**Results for change in volume per atom and distance to the site's neighbours of point defects in crystals that contain aluminium**

The table lists the change in volume per atom and distance to the site's neighbours of 15 point defects in crystals that contain aluminium, as calculated with r2SCAN in VASP.

| crystal | crystal structure | defect | change in volume (%) | mean distance to neighbours (Å) |
|---|---|---|---|---|
| LiAl | Fd-3m | 6.25% Zn | -1.2 | 2.66 |
| Nb3Al | Pm-3n | 4.17% Zr | 0.9 | 3.06 |
| AlAs | zinc blende | 25% Sn | 7.5 | 2.68 |
| LuAl3O6 | R3 | Hg-doped, cell of 40 atoms | 0.5 | 2.31 |
| AlIr | CsCl type | 12.5% Ge | 1.0 | 2.60 |
| Al7Sb6As | R3m | 14.3% Zn | -0.8 | 2.66 |
| Ti4AlN3 | P6_3/mmc | 25% In | 1.2 | 2.98 |
| AlInP2 | P-4m2 | 25% Pb | 2.4 | 2.67 |
| AlCuSeS | R3m | 25% Pt | 1.8 | 2.35 |
| AlGa3In2Sb6 | Cm | Te-doped, cell of 24 atoms | 1.6 | 2.84 |
| Al2In3As4P | R3m | Sn-doped, cell of 30 atoms | 1.9 | 2.64 |
| AlRu | CsCl type | Mg-doped, cell of 32 atoms | 0.6 | 2.63 |
| Al4Ni3Pt | Cmmm | Pb-doped, cell of 32 atoms | 3.3 | 2.84 |
| Al2Pd | antifluorite | 25% Pt | -0.1 | 2.55 |
| InAlN2 | R-3m | 25% Sn | 2.1 | 2.33 |

For Nb3Al with 4.17% Zr a distance to the site's neighbours of 3.06 Å was obtained, the largest in the set, and for Hg-doped LuAl3O6 one of 2.31 Å, the smallest. The values show no evident connection between the distance to the site's neighbours and the change in volume per atom. A clear difference in change in volume per atom is found between LiAl with 6.25% Zn (-1.2 %) and AlAs with 25% Sn (7.5 %), despite a nearly identical distance to the site's neighbours of 2.66 Å and 2.68 Å.